# Change in volume per atom, distance to the site's neighbours and maximum atomic spin moment of point defects in crystals that contain nitrogen

For each of 12 point defects in crystals that contain nitrogen, the table shows the change in volume per atom, distance to the site's neighbours and maximum atomic spin moment. These figures were computed with r2SCAN, using VASP.

```json
[
  {"crystal": "YScAlInN4", "crystal structure": "Cm", "defect": "C-doped, cell of 32 atoms", "change in volume (%)": 1.42, "mean distance to neighbours (Å)": 2.3422, "max. spin moment of an atom (μB)": 0.30},
  {"crystal": "MgSiN2", "crystal structure": "I-42d", "defect": "Sb-doped, cell of 40 atoms", "change in volume (%)": 2.76, "mean distance to neighbours (Å)": 2.3366, "max. spin moment of an atom (μB)": 0.26},
  {"crystal": "AlN", "crystal structure": "wurtzite", "defect": "Ge-doped, cell of 48 atoms", "change in volume (%)": 3.80, "mean distance to neighbours (Å)": 2.2670, "max. spin moment of an atom (μB)": 0.31},
  {"crystal": "ZrN", "crystal structure": "rock salt", "defect": "3.7% V", "change in volume (%)": -0.87, "mean distance to neighbours (Å)": 2.2627, "max. spin moment of an atom (μB)": 2.00},
  {"crystal": "MoN", "crystal structure": "P6_3mc", "defect": "Fe-doped, cell of 32 atoms", "change in volume (%)": -0.41, "mean distance to neighbours (Å)": 2.1739, "max. spin moment of an atom (μB)": 3.10},
  {"crystal": "Sc5Al3N8", "crystal structure": "P-6m2", "defect": "4.17% C", "change in volume (%)": 0.46, "mean distance to neighbours (Å)": 2.1431, "max. spin moment of an atom (μB)": 0.35},
  {"crystal": "SiGe5N8", "crystal structure": "Pm", "defect": "20% Sb", "change in volume (%)": 3.49, "mean distance to neighbours (Å)": 2.0682, "max. spin moment of an atom (μB)": 0.33},
  {"crystal": "Si3Sn3N8", "crystal structure": "C2", "defect": "Ga-doped, cell of 28 atoms", "change in volume (%)": 1.66, "mean distance to neighbours (Å)": 1.9859, "max. spin moment of an atom (μB)": 0.13},
  {"crystal": "InN", "crystal structure": "wurtzite", "defect": "Co-doped, cell of 36 atoms", "change in volume (%)": -1.70, "mean distance to neighbours (Å)": 1.9732, "max. spin moment of an atom (μB)": 2.81},
  {"crystal": "GaN", "crystal structure": "zinc blende", "defect": "12.5% Cr", "change in volume (%)": 0.61, "mean distance to neighbours (Å)": 1.9593, "max. spin moment of an atom (μB)": 2.86},
  {"crystal": "AlBN2", "crystal structure": "P3m1", "defect": "25% Si", "change in volume (%)": 5.81, "mean distance to neighbours (Å)": 1.8728, "max. spin moment of an atom (μB)": 0.15},
  {"crystal": "NaNO3", "crystal structure": "R-3c", "defect": "12.5% Ge", "change in volume (%)": 3.58, "mean distance to neighbours (Å)": 1.7074, "max. spin moment of an atom (μB)": 0.23}
]
```

In most pairs of crystals, the one with the larger change in volume per atom has the smaller maximum atomic spin moment. Ge-doped AlN and Ga-doped Si3Sn3N8 go against this. Although Ge-doped AlN has the larger change in volume per atom of the two (3.80 % and 1.66 %), its maximum atomic spin moment of 0.31 μB is larger than the 0.13 μB of Ga-doped Si3Sn3N8. Fe-doped MoN and Co-doped InN form a further exception. For Fe-doped MoN the change in volume per atom is -0.41 % and for Co-doped InN it is -1.70 %, so Fe-doped MoN has the larger change in volume per atom. Even so, the maximum atomic spin moment of Fe-doped MoN, 3.10 μB, is larger than that of Co-doped InN, 2.81 μB. Among these crystals, AlBN2 with 25% Si has the largest change in volume per atom (5.81 %) and Co-doped InN the smallest change in volume per atom (-1.70 %).